For 6 crystals that contain chromium, the table reports the degree of spin polarisation near the Fermi level and density of states near the Fermi level as calculated with revPBE in SIESTA. The mean atomic mass does not come from the calculations. It follows from the formula. The calculations leave open whether all of these crystals can be made, and some of them exist only on paper.

| crystal | degree of spin polarisation (%) | mean atomic mass (u) | DOS within 0.2 eV of the Fermi level (states/eV per atom) |
|---|---|---|---|
| NbCr3N4 (P4/mmm) | 24.96 | 38.1 | 0.40 |
| TaCrC2 (P4/mmm) | 41.78 | 64.2 | 0.41 |
| CrWSiN (Pmm2) | 13.05 | 69.5 | 0.51 |
| CaLu2CrO6 (R-3) | 100.00 | 53.8 | 0.54 |
| TiCrCN (R3m) | 42.56 | 31.5 | 0.55 |
| CaLa2CrO6 (R-3) | 100.00 | 46.6 | 0.59 |

The mean degree of spin polarisation near the Fermi level is 26.86 % for the 3 crystals that contain nitrogen and 80.59 % for all other entries. The density of states near the Fermi level and the degree of spin polarisation near the Fermi level mostly rise together: a higher density of states near the Fermi level usually comes with a higher degree of spin polarisation near the Fermi level. Against the trend, the degree of spin polarisation near the Fermi level of CrWSiN is lower than that of NbCr3N4, 13.05 % against 24.96 %, although its density of states near the Fermi level is higher, 0.51 states/eV per atom against 0.40 states/eV per atom.